## Calculated change in volume per atom and distance to the site's neighbours of point defects in crystals that contain rubidium

Each row of the table below is one of 6 point defects in crystals that contain rubidium. The columns give the change in volume per atom and distance to the site's neighbours, which we calculated with r2SCAN in GPAW 26.7.0.

| crystal | crystal structure | defect | change in volume (%) | mean distance to neighbours (Å) |
|---|---|---|---|---|
| RbBi2 | cubic Laves | 25% Cd | -6.1 | 3.24 |
| RbAu | CsCl type | 12.5% Ba | -1.0 | 3.38 |
| RbKAu2 | Heusler | 25% Ba | -0.7 | 3.33 |
| RbNaH2 | P4/mmm | Cs-doped, cell of 32 atoms | 2.4 | 2.88 |
| RbWN2F | P4/mmm | 25% C | 2.6 | 2.08 |
| RbIn6Ag4 | P-6m2 | 25% Hg | 3.6 | 3.01 |

Looking down the change in volume per atom column, we found the largest value for RbIn6Ag4 with 25% Hg (3.6 %) and the smallest for RbBi2 with 25% Cd (-6.1 %). The change in volume per atom and the distance to the site's neighbours tended to move in opposite directions. Crystals whose change in volume per atom was larger mostly had a distance to the site's neighbours that was smaller. Not all crystals followed this. Compared with RbBi2 with 25% Cd, RbAu with 12.5% Ba had a larger change in volume per atom, -1.0 % against -6.1 %, and still a larger distance to the site's neighbours, 3.38 Å against 3.24 Å.